## Crystals of two elements: density and minimum direct gap

For 11 crystals of two elements, the table gives the density and minimum direct gap, as calculated with PBEsol in the unnamed plane-wave code.

| crystal | density (g/cm³) | minimum direct gap (eV) |
|---|---|---|
| SnSe2 (CdI2 type) | 6.42 | 0.68 |
| WSe2 (P6_3/mmc) | 10.12 | 1.65 |
| SiS2 (Ibam) | 1.95 | 2.94 |
| SiSe2 (Ibam) | 3.60 | 1.71 |
| BeTe (zinc blende) | 5.15 | 3.61 |
| SnS (GeS type) | 5.65 | 0.79 |
| WO3 (Pbcm) | 6.92 | 1.20 |
| Al2O3 (corundum) | 3.96 | 6.03 |
| SnSe (GeS type) | 6.71 | 0.52 |
| Be3N2 (P6_3/mmc) | 2.70 | 4.66 |
| Ta2O5 (Pmmm) | 8.05 | 0.53 |

Of all entries, WSe2 has the highest density and SiS2 the lowest: 10.12 g/cm³ and 1.95 g/cm³. Density and minimum direct gap mostly run opposite: a higher density usually means a smaller minimum direct gap.

WSe2 and SnSe2 go against this. WSe2 has the higher density (10.12 g/cm³ against 6.42 g/cm³), yet its minimum direct gap is larger: 1.65 eV against 0.68 eV. A further counterexample is Al2O3 compared with SiS2. Its density is higher (3.96 g/cm³ against 1.95 g/cm³), and its minimum direct gap is nevertheless larger (6.03 eV against 2.94 eV).